## Calculated longitudinal speed of sound, formation energy, shear modulus and mean nearest-neighbour distance of crystals of four elements

The following data cover 8 crystals of four elements. Their longitudinal speed of sound, formation energy, shear modulus and mean nearest-neighbour distance were calculated with SevenNet-l3i5, using SevenNet.

| crystal | structure | longitudinal speed of sound (km/s) | formation energy (eV/atom) | shear modulus (GPa) | mean nearest-neighbour distance (Å) |
|---|---|---|---|---|---|
| Ba2ScTiO6 | Fm-3m | 6.6 | -2.97 | 71.46 | 2.19 |
| La2TeSO2 | Aem2 | 4.2 | -2.55 | 28.31 | 2.46 |
| ScAl3Ga4O12 | R3 | 8.0 | -2.45 | 92.35 | 1.92 |
| HfSiGe2O8 | P2 | 7.0 | -2.27 | 88.17 | 1.84 |
| MgZnGe2O6 | C2/c | 4.8 | -1.85 | 37.97 | 1.82 |
| MgZnCdO3 | P1 | 5.5 | -1.68 | 32.58 | 2.03 |
| Sr2Li2AlSn | P6_3mc | 3.6 | -0.31 | 13.44 | 3.12 |
| MnFeCo3Ni3 | P4mm | 5.2 | -0.01 | 80.14 | 2.46 |

The highest longitudinal speed of sound in the table belongs to ScAl3Ga4O12, at 8.0 km/s, and the lowest to Sr2Li2AlSn, at 3.6 km/s. On the whole, a higher longitudinal speed of sound goes with a higher shear modulus. Compare Ba2ScTiO6 with MnFeCo3Ni3: the longitudinal speed of sound is 6.6 km/s for Ba2ScTiO6 and 5.2 km/s for MnFeCo3Ni3, so higher for Ba2ScTiO6, whereas the shear modulus of Ba2ScTiO6, 71.46 GPa, is lower than that of MnFeCo3Ni3, 80.14 GPa.